# Results for crystals of space group I4/mmm that contain arsenic: density of states near the Fermi level and lattice parameter a

The table below lists the density of states near the Fermi level and lattice parameter a of 6 crystals of space group I4/mmm that contain arsenic, which we calculate with LDA in ABINIT.

| crystal | DOS within 0.2 eV of the Fermi level (states/eV per atom) | a (Å) |
|---|---|---|
| CaMo2As2 | 0.70 | 3.770 |
| CaFe2As2 | 0.47 | 3.889 |
| CaNi2As2 | 0.46 | 3.981 |
| CaPd2As2 | 0.35 | 4.232 |
| BaRu2As2 | 0.34 | 4.116 |
| SrRu2As2 | 0.32 | 4.144 |

The density of states near the Fermi level ranges from 0.32 states/eV per atom for SrRu2As2 to 0.70 states/eV per atom for CaMo2As2. The table shows a general tendency for the density of states near the Fermi level to decrease as the lattice parameter a increases, although not in every case. An exception is CaPd2As2: its lattice parameter a of 4.232 Å is larger than that of BaRu2As2 (4.116 Å), while its density of states near the Fermi level of 0.35 states/eV per atom is higher than that of BaRu2As2 (0.34 states/eV per atom).